**Comparing crystals that contain oxygen by band gaps**

None of the numbers below were measured. The band gaps of these 13 crystals that contain oxygen were calculated with PBEsol in ABINIT. One property here is not a result of the calculations at all: the mean atomic mass follows from the formula alone.

```
crystal      structure  band gap (eV)  mean atomic mass (u)
HfO2              Pbca            3.9                    70
HfTiSi2O8        I-4m2            2.7                    34
CaTi2PbO6          R3m            2.4                    44
Al3BiO6             Cm            0.4                    39
ScBiO3            P4mm            1.3                    60
MgZn2GaInO6         Pm            1.0                    40
MgZnSnO4          Imma            1.5                    39
YGa2InO6           R32            2.0                    44
SrCaTi2O6        Fm-3m            1.9                    32
Li2Sn2O5          Ccc2            1.9                    37
Y2Hf2O7           C2/m            4.4                    59
YAlO3             R-3c            5.1                    33
ZrO2            Pca2_1            3.9                    41
```

Of all the crystals here, YAlO3 has the largest band gap (5.1 eV) and Al3BiO6 the smallest (0.4 eV). In this set, the mean atomic mass does not follow the band gap in any obvious way.